Here we compare 14 crystals that contain boron in terms of their shear modulus and longitudinal speed of sound. The values were computed with PET-OMat-S, using UPET.

```
crystal     structure  shear modulus (GPa)  longitudinal speed of sound (km/s)
MnFeB          P4/nbm               124.56                                 6.7
Zn3Ge3B2C2      P-6m2                40.29                                 5.2
Al2InBAs4        P3m1                33.48                                 5.0
FeNiB            Ima2                95.06                                 6.9
MnFeB            Ima2               132.23                                 6.7
CoPtB2          I-4m2                41.52                                 5.3
GaInB6Sb8        Amm2                46.56                                 4.8
InB2N3           P3m1                97.69                                 7.9
InBSb2          P-4m2                22.32                                 3.8
YB2            P6/mmm               147.29                                 8.3
ZrNbB4           Immm               218.76                                 9.2
ScAlB2N4           Pm                58.04                                 8.8
Fe3CoB4            Pm               143.67                                 8.0
Ta3NbB4         Pm-3m               148.10                                 6.2
```

Crystals with a higher shear modulus mostly show a higher longitudinal speed of sound too, even if a few do not follow this pattern. Compare Ta3NbB4 with ScAlB2N4. Although Ta3NbB4 has the higher shear modulus (148.10 GPa versus 58.04 GPa), its longitudinal speed of sound of 6.2 km/s is lower than that of ScAlB2N4, which is 8.8 km/s. For the 4 crystals that contain indium, the shear modulus averages 50.01 GPa. The other crystals in the table average 114.95 GPa. The shear modulus spans a range from 22.32 GPa for InBSb2 to 218.76 GPa for ZrNbB4.